**Computed band gap, mean nearest-neighbour distance and ionisation energy across sheets that contain bromine**

Using VASP with PBE+D3(BJ), the band gap, mean nearest-neighbour distance and ionisation energy were calculated for 18 sheets that contain bromine, and the table below gives the values.

| crystal | form | band gap (eV) | mean nearest-neighbour distance (Å) | ionisation energy (eV) |
|---|---|---|---|---|
| MgBr2 | single layer | 4.85 | 2.68 | 7.319 |
| Mg4I5Br3 | 2 layers | 3.68 | 2.78 | 6.378 |
| CdBr2 | 2 layers | 3.04 | 2.80 | 7.199 |
| SrPbI2Br2 | 2 layers | 2.83 | 3.12 | 6.614 |
| InBr3 | 2 layers | 2.70 | 2.71 | 7.208 |
| BiSbBr6 | single layer | 2.57 | 2.84 | 6.763 |
| LiBiBr4 | 2 layers | 2.49 | 2.78 | 6.946 |
| SbBr3 | 3 layers | 2.36 | 2.76 | 6.571 |
| AuBr | 2 layers | 1.68 | 2.49 | 5.298 |
| AgSbBr4 | single layer | 1.44 | 2.82 | 5.991 |
| ScAgBr4 | 2 layers | 1.34 | 2.68 | 5.979 |
| GaAgBr4 | 2 layers | 1.26 | 2.59 | 6.011 |
| InSb2Se4Br | 2 layers | 1.15 | 2.69 | 5.525 |
| NbAlBr2N2 | 2 layers | 1.03 | 2.19 | 5.461 |
| CuTeBr | 2 layers | 0.93 | 2.50 | 5.130 |
| Re3Te2Se2Br | single layer | 0.71 | 2.57 | 5.746 |
| NiBr2 | turned 180°, Br over a deeper Br | 0.68 | 2.53 | 5.899 |
| Nb3Br8 | 2 layers | 0.23 | 2.62 | 4.494 |

Where the mean nearest-neighbour distance is larger, the ionisation energy is mostly higher too. Compared with MgBr2, AgSbBr4 has the larger mean nearest-neighbour distance (2.82 Å against 2.68 Å). Even so, its ionisation energy is lower: 5.991 eV against 7.319 eV.